Point defects in crystals that contain molybdenum, calculated maximum gap near the Fermi level and distance to the site's neighbours

The table lists 6 point defects in crystals that contain molybdenum with their maximum gap near the Fermi level and distance to the site's neighbours, calculated with PBEsol in the unnamed code.

| crystal | crystal structure | defect | max. gap near the Fermi level (eV) | mean distance to neighbours (Å) |
|---|---|---|---|---|
| AgMo2BiO8 | I-4 | V-doped, cell of 24 atoms | 2.159 | 1.7329 |
| CaMo2PbO8 | I-4 | 12.5% Cl | 2.140 | 2.4217 |
| Ba3MoO6 | C2/m | Sr-doped, cell of 40 atoms | 2.017 | 2.4536 |
| WMoTe4 | – | 4.17% Br, sheet | 1.005 | 2.5826 |
| Mo5Te2Se8 | – | 10% Sc, sheet | 1.019 | 2.6205 |
| MoBi6O12 | R-3 | 8.33% S | 1.568 | 2.6477 |

V-doped AgMo2BiO8 has the largest maximum gap near the Fermi level (2.159 eV) and WMoTe4 with 4.17% Br the smallest maximum gap near the Fermi level (1.005 eV). Crystals with a larger maximum gap near the Fermi level mostly have a smaller distance to the site's neighbours. An exception is MoBi6O12 with 8.33% S: its maximum gap near the Fermi level is larger than that of WMoTe4 with 4.17% Br (1.568 eV against 1.005 eV), yet its distance to the site's neighbours is larger (2.6477 Å against 2.5826 Å).